**Results for crystals of space group Ima2: maximum atomic spin moments**

The table below lists the maximum atomic spin moments of 11 crystals of space group Ima2, which I calculated with r2SCAN in VASP. Before these calculations, the structures had been relaxed with another method, namely PBE+U. The mean atomic mass in the table is not a result of the calculations. It follows directly from the formula.

```
crystal	mean atomic mass (u)	max. spin moment of an atom (μB)
Mg2AlCoO5	23.84	0.0
V2Cr2O7	28.90	3.6
Ca2CrNiO5	30.09	2.2
Na2MnInF7	31.70	4.6
V2ZnCdO7	35.61	0.0
Sr2VGaO5	41.77	1.8
Sr2CrGaO5	41.88	2.8
Sr2MnGaO5	42.21	3.8
TaCrTlO6	59.26	0.0
VZnTl2F7	59.82	1.9
MnAlHg2O5	62.57	3.8
```

If there is a connection between maximum atomic spin moment and mean atomic mass in these crystals, the table does not show it clearly. The mean maximum atomic spin moment is 4.1 μB for the 3 crystals that contain manganese and 1.5 μB for all others.